For 13 films that contain nickel, the surface energy and mean nearest-neighbour distance given here were obtained from PBEsol calculations carried out with the unnamed plane-wave code.

| crystal | crystal structure | film | surface energy (J/m²) | mean nearest-neighbour distance (Å) |
|---|---|---|---|---|
| CaNiGe(100) | P4/nmm | 6.2 Å | 1.0 | 2.511 |
| NiRhAs(100) | P4/nmm | 5.3 Å | 1.8 | 2.351 |
| Co2NiSi6(11-20) | P-3m1 | 5.7 Å | 1.9 | 2.280 |
| SrNiO3(10-10) | P6_3mc | 18.5 Å | 0.6 | 2.000 |
| NiPd(001) | C2/m | 4.3 Å | 2.1 | 2.448 |
| GaNiPdAs(010) | Pmn2_1 | 5.6 Å | 1.4 | 2.399 |
| Ni2SbAs(11-20) | P-6m2 | 11.3 Å | 1.1 | 2.408 |
| Fe5CoNi2(010) | Cmm2 | 7.7 Å | 2.7 | 2.391 |
| FeNi3B4(010) | Amm2 | 7.1 Å | 2.8 | 1.905 |
| Ni2Cu7(10-10) | P-31m | 11.2 Å | 2.2 | 2.439 |
| NiPt5SiGe3(010) | Amm2 | 3.5 Å | 1.0 | 2.318 |
| Fe4Ni(100) | C2/m | 11.5 Å | 3.1 | 2.380 |
| CoNiSi4(100) | C2/m | 18.5 Å | 1.5 | 2.283 |

Of all the crystals in the table, Fe4Ni(100) shows the highest surface energy (3.1 J/m²) and SrNiO3(10-10) the lowest (0.6 J/m²). No evident connection between the surface energy and the mean nearest-neighbour distance emerges from these data.